Below are 12 crystals that contain sulfur. Their net spin moments per atom come from calculations with r2SCAN, run in GPAW 26.7.0. Before these calculations, each structure had been relaxed with PBE. One column needs no calculation at all. The mean atomic mass comes straight from the chemical formula.

| crystal | structure | mean atomic mass (u) | net moment per atom (μB) |
|---|---|---|---|
| NaNiCuS2 | P3m1 | 41.87 | 0.3 |
| MnZnCd2S4 | Cm | 59.17 | 0.6 |
| MnS | rock salt | 43.50 | 2.4 |
| NaVS2 | P-3m1 | 34.51 | 0.5 |
| V2S5 | Cmmm | 37.45 | 0.1 |
| V4AlS8 | F-43m | 37.48 | 0.4 |
| CrCuS2 | R3m | 44.92 | 0.8 |
| MnCu2SnS4 | I-42m | 53.62 | 0.6 |
| MnHgS2 | P3m1 | 79.91 | 1.2 |
| NaVS2 | R3m | 34.51 | 0.5 |
| NaVS2 | R-3m | 34.51 | 0.5 |
| NaCoCuS2 | P3m1 | 41.92 | 0.6 |

Sorting the rows by mean atomic mass reveals a pattern. Crystals whose mean atomic mass is higher tend to have a net spin moment per atom that is larger, though not in every case. Not every pair fits. Compare NaNiCuS2 (mean atomic mass 41.87 u, net spin moment per atom 0.3 μB) with NaVS2 (P-3m1) (mean atomic mass 34.51 u, net spin moment per atom 0.5 μB). The mean atomic mass is higher for NaNiCuS2, and yet the net spin moment per atom is smaller. Likewise, compare MnZnCd2S4 with MnS. The mean atomic mass is higher for MnZnCd2S4, at 59.17 u rather than 43.50 u. The net spin moment per atom does not follow this order. It is smaller for MnZnCd2S4, 0.6 μB against 2.4 μB.